Calculations with UPET 0.3.1 at the PET-OMAD-S+D3(BJ) level yielded the volume per atom and formation energy reported below for 12 crystals of space group R3m. The mean atomic mass requires no calculation, as it is fixed by the chemical formula.

| crystal | mean atomic mass (u) | volume per atom (Å³) | formation energy (eV/atom) |
|---|---|---|---|
| TiSi3C4 | 22.52 | 10.769 | -0.1803 |
| TiSiC2 | 24.99 | 11.390 | -0.0613 |
| Mg5TeS4 | 37.74 | 23.652 | -1.3152 |
| Al2GaIn2N5 | 42.34 | 12.370 | -0.6852 |
| YSc2In2N5 | 47.85 | 12.021 | -1.2412 |
| ScGaIn2N4 | 50.04 | 11.160 | -0.5703 |
| Zn7Se3S4 | 58.77 | 19.917 | -0.7473 |
| GaCuTeS | 73.23 | 21.348 | -0.3333 |
| BiSbS3 | 85.38 | 23.171 | -0.4350 |
| WSeS | 98.29 | 17.556 | -0.7971 |
| BiSb3Se6 | 104.81 | 25.252 | -0.2833 |
| BiSb3Te6 | 133.99 | 30.068 | -0.1458 |

The highest formation energy in the table is found for TiSiC2, at -0.0613 eV/atom, and the lowest for Mg5TeS4, at -1.3152 eV/atom. The data do not reveal a clear dependence of the mean atomic mass on the formation energy. For the 3 crystals that contain antimony, the mean formation energy amounts to -0.2880 eV/atom, whereas the other crystals have a mean of -0.6590 eV/atom.